The distance to the site's neighbours and change in volume per atom of indium-doped crystals

Below you will find 8 indium-doped crystals, each with its distance to the site's neighbours and change in volume per atom. These numbers were calculated, not measured: the method is MACE-MPA-0, and the program is MACE.

```
crystal   crystal structure                      defect  mean distance to neighbours (Å)  change in volume (%)
CdAs2                I4_122  In-doped, cell of 24 atoms                            2.776                  0.35
MgSc2S4              spinel  In-doped, cell of 28 atoms                            2.653                  0.61
MoSiC2                P-4m2  In-doped, cell of 32 atoms                            2.216                  1.33
ZrTi3O8                C222  In-doped, cell of 36 atoms                            2.168                  2.22
KHgAs              P6_3/mmc  In-doped, cell of 24 atoms                            2.653                  0.27
Si3Ge3N8               R-3m  In-doped, cell of 28 atoms                            2.142                  3.27
W4Si7Ge                Amm2  In-doped, cell of 36 atoms                            2.710                  1.46
Ca2NiN2              I4/mmm  In-doped, cell of 30 atoms                            2.013                  1.66
```

The distance to the site's neighbours and the change in volume per atom tend to move in opposite directions: where the distance to the site's neighbours is larger, the change in volume per atom is mostly smaller. The trend is not followed by In-doped W4Si7Ge and In-doped MgSc2S4. The distance to the site's neighbours of In-doped W4Si7Ge is larger (2.710 Å, against 2.653 Å for In-doped MgSc2S4), while the change in volume per atom of In-doped W4Si7Ge, at 1.46 %, is larger than the 0.61 % of In-doped MgSc2S4. The distance to the site's neighbours runs from 2.013 Å for In-doped Ca2NiN2 up to 2.776 Å for In-doped CdAs2.